### Calculated volume per atom, bulk modulus and Young's modulus for crystals of three elements

Listed here are the volume per atom, bulk modulus and Young's modulus of 17 crystals of three elements. All values were obtained from PET-OMat-S+D3(BJ) calculations run in UPET.

| crystal | structure | volume per atom (Å³) | bulk modulus (GPa) | Young's modulus (GPa) |
|---|---|---|---|---|
| Si2GeN4 | P2_1/m | 11.094 | 216 | 263.6 |
| Sc4InN5 | I4/m | 11.518 | 200 | 338.7 |
| V2Cd2O7 | Fd-3m | 11.459 | 173 | 227.0 |
| VInC2 | P6_3mc | 13.788 | 151 | 105.5 |
| GaInN2 | P3m1 | 13.607 | 143 | 195.1 |
| Zn2BeS3 | R3m | 17.599 | 81 | 101.0 |
| Al3SbAs2 | C222_1 | 24.742 | 66 | 90.2 |
| WMo3S8 | P6_3/mmc | 17.535 | 61 | 91.7 |
| W2TeS3 | Imm2 | 19.545 | 53 | 86.4 |
| Mo2TeSe3 | P-3m1 | 20.858 | 53 | 80.6 |
| HgCdSe2 | P3m1 | 29.152 | 49 | 36.4 |
| HfPtS4 | P2/m | 19.871 | 44 | 64.4 |
| Hg4Te3Se | Cm | 33.759 | 39 | 30.5 |
| GeSnS4 | P2/m | 21.398 | 39 | 55.6 |
| Ga2InSe3 | Cm | 26.052 | 29 | 43.1 |
| SbAs3Se6 | Pmc2_1 | 24.488 | 27 | 26.7 |
| In2SbI | P6_3mc | 40.037 | 17 | 19.7 |

The lowest bulk modulus is obtained for In2SbI (17 GPa) and the highest bulk modulus for Si2GeN4 (216 GPa). Young's modulus and bulk modulus follow each other loosely: the crystals with a higher Young's modulus are mostly those with a higher bulk modulus. A counterexample is given by GeSnS4 and HgCdSe2. Although GeSnS4 has the higher Young's modulus (55.6 GPa against 36.4 GPa), a lower bulk modulus is obtained for it (39 GPa against 49 GPa).